This table summarises the volume per atom, density and formation energy of 11 crystals that contain phosphorus. Each value comes from a PET-MAD-S 1.6 calculation run in UPET. Some of the crystals considered here exist only on paper, and the calculations do not show which of them can be made.

```
crystal     structure  volume per atom (Å³)  density (g/cm³)  formation energy (eV/atom)
RbK3ZnP2          R3m                35.181            2.226                      −0.528
Al3GaSb3P          Cm                26.899            4.220                      −0.309
CdP2           Pna2_1                23.378            4.128                      −0.197
Ca3Hg3AsP2      P-62m                22.971            6.899                      −0.661
Al6As5P          P31m                22.542            3.483                      −0.625
Ga3AsP2            Cc                21.042            4.551                      −0.490
AlGa2BP4           Pm                18.013            3.470                      −0.400
NbPSe            Immm                17.356            6.469                      −0.835
ScAl2P3         P-6m2                17.172            3.092                      −0.769
Mo2As3P            Cm                16.581            7.472                      −0.354
SrBPF10         P-62m                13.137            3.105                      −3.321
```

Mo2As3P tops the table for density with 7.472 g/cm³, while RbK3ZnP2 comes last with 2.226 g/cm³. The density does not appear to follow the formation energy in any consistent way here. The mean density is 5.601 g/cm³ among the 4 crystals that contain arsenic and 3.816 g/cm³ among the rest.